Calculated values of outward shift of the neighbours and defect formation energy for 14 point defects in crystals that contain tellurium follow. All runs used PBEsol in the unnamed code.

| crystal | crystal structure | defect | mean outward shift of neighbours (Å) | defect formation energy (eV) |
|---|---|---|---|---|
| MgGaInTe4 | I-4 | Ga-on-In antisite, cell of 35 atoms | −0.2 | 0.0 |
| Cd5TeSeS3 | R3m | Se-on-S antisite (site 2 of 3), cell of 30 atoms | 0.1 | 0.1 |
| HgZnTe2 | P6_3mc | Hg-on-Zn antisite, cell of 32 atoms | 0.1 | 0.5 |
| Si2Te | – | Si vacancy (next to 2 Si and 2 Te), sheet, cell of 23 atoms | −0.4 | 0.8 |
| GeSn2Te4 | C2/m | Te vacancy (5-fold site), cell of 34 atoms | 0.0 | 1.0 |
| Al2TeC | R3m | Al-on-Te antisite, cell of 64 atoms | −0.2 | 1.3 |
| ZnHg3Te2Se2 | Cm | Hg vacancy (next to 1 Se and 3 Te), cell of 31 atoms | −0.4 | 1.5 |
| Zn5Te3S2 | R3m | Zn vacancy (site 2 of 5), cell of 29 atoms | −0.3 | 1.7 |
| BeTe | wurtzite | Be vacancy, cell of 47 atoms | −0.1 | 2.1 |
| MgZn6Te7 | R3m | Zn vacancy (site 2 of 6), cell of 41 atoms | −0.2 | 2.3 |
| MnCdTe2 | Cm | Te vacancy (next to 3 Cd and 1 Mn), cell of 31 atoms | −0.4 | 2.4 |
| Cd3TeSe2 | Cmc2_1 | Te vacancy, cell of 35 atoms | −0.4 | 2.6 |
| Zn5CdTe6 | Cm | Te vacancy (site 1 of 6), cell of 23 atoms | 0.0 | 3.0 |
| Y8SbAs3Te4 | R-3m | Sb-on-Y antisite (next to 3 As and 3 Te), cell of 32 atoms | 0.1 | 3.6 |

The Sb-on-Y antisite in Y8SbAs3Te4 has the highest defect formation energy in the table (3.6 eV), and the Ga-on-In antisite in MgGaInTe4 has the lowest (0.0 eV). Outward shift of the neighbours and defect formation energy show no clear relation in this table.

Only neutral defects are considered, and atoms are exchanged with the pure elements in computing their energies.